# Crystals that contain phosphorus: calculated Poisson's ratio, minimum direct gap and minimum optical phonon frequency

For 8 crystals that contain phosphorus, the Poisson's ratio, minimum direct gap and minimum optical phonon frequency were calculated in CP2K at the PBE+D4 level and are listed below.

```json
[
  {"crystal": "Al2AsP (R3m)", "Poisson's ratio": 0.264, "minimum direct gap (eV)": 2.2, "min. optical phonon at Γ (cm⁻¹)": 88.3},
  {"crystal": "Al3AsP2 (I-4m2)", "Poisson's ratio": 0.266, "minimum direct gap (eV)": 1.9, "min. optical phonon at Γ (cm⁻¹)": 105.2},
  {"crystal": "Al3AsP2 (Imm2)", "Poisson's ratio": 0.265, "minimum direct gap (eV)": 1.6, "min. optical phonon at Γ (cm⁻¹)": 109.2},
  {"crystal": "GaBP2 (R3m)", "Poisson's ratio": 0.193, "minimum direct gap (eV)": 1.2, "min. optical phonon at Γ (cm⁻¹)": 183.1},
  {"crystal": "Al3SbAsP (Cm)", "Poisson's ratio": 0.264, "minimum direct gap (eV)": 0.9, "min. optical phonon at Γ (cm⁻¹)": 75.8},
  {"crystal": "Al2PN (Pmc2_1)", "Poisson's ratio": 0.274, "minimum direct gap (eV)": 0.8, "min. optical phonon at Γ (cm⁻¹)": 135.3},
  {"crystal": "In3AsP2 (I-4m2)", "Poisson's ratio": 0.295, "minimum direct gap (eV)": 0.2, "min. optical phonon at Γ (cm⁻¹)": 50.3},
  {"crystal": "In3AsP2 (Imm2)", "Poisson's ratio": 0.295, "minimum direct gap (eV)": 0.2, "min. optical phonon at Γ (cm⁻¹)": 53.7}
]
```

With a Poisson's ratio of 0.266 for Al3AsP2 (I-4m2) and 0.264 for Al3SbAsP, the two are close in Poisson's ratio. Their minimum direct gaps, 1.9 eV and 0.9 eV, are not. Crystals with a higher Poisson's ratio mostly have a smaller minimum direct gap, though not in every case. Compare Al3AsP2 (I-4m2) with Al3SbAsP. The Poisson's ratio of Al3AsP2 (I-4m2) is higher (0.266 against 0.264), yet its minimum direct gap (1.9 eV) is larger than that of Al3SbAsP (0.9 eV). Averaged over the 5 crystals that contain aluminium, the minimum direct gap is 1.5 eV, against 0.5 eV for the rest.